**Computed refractive index and minimum direct gap for a set of crystals of three elements**

Calculations with PBE in Quantum ESPRESSO 7.5 provide the refractive index and minimum direct gap of 15 crystals of three elements, which are set out in the table below.

```
crystal            long-wavelength refractive index  minimum direct gap (eV)
CsK3Cl4 (Pm-3m)                               1.520                      4.6
PbTiO3 (P4mm)                                 2.465                      2.9
ScAl5N6 (R32)                                 2.298                      2.8
LiScF4 (R-3m)                                 1.574                      6.1
ZrSiO4 (I4_1/amd)                             2.040                      4.8
Na4B2O5 (C2/c)                                1.563                      3.7
Cs2PbF6 (Fm-3m)                               1.458                      3.8
Cs2SnCl6 (Fm-3m)                              1.644                      2.6
LaAlO3 (R-3c)                                 2.166                      4.1
TiGeO4 (F-43m)                                1.632                      4.3
Ge2SiN4 (I-42d)                               2.326                      2.5
Mg4ZrN4 (P-43m)                               2.424                      2.8
Cs2HfCl6 (Fm-3m)                              1.642                      4.3
SrTiO3 (P4mm)                                 2.432                      2.4
TaCu3S4 (P-43m)                               2.471                      2.3
```

The minimum direct gap and the refractive index tend to run in opposite directions here: a larger minimum direct gap usually goes together with a lower refractive index. An exception can be seen in ZrSiO4 compared with Na4B2O5, since ZrSiO4 has a larger minimum direct gap (4.8 eV as opposed to 3.7 eV) but a higher refractive index (2.040 as opposed to 1.563). The highest refractive index in the table is found for TaCu3S4, namely 2.471, and the lowest for Cs2PbF6, namely 1.458. For the 4 crystals that contain caesium, the refractive index averages 1.566, whereas for the remaining crystals it averages 2.126.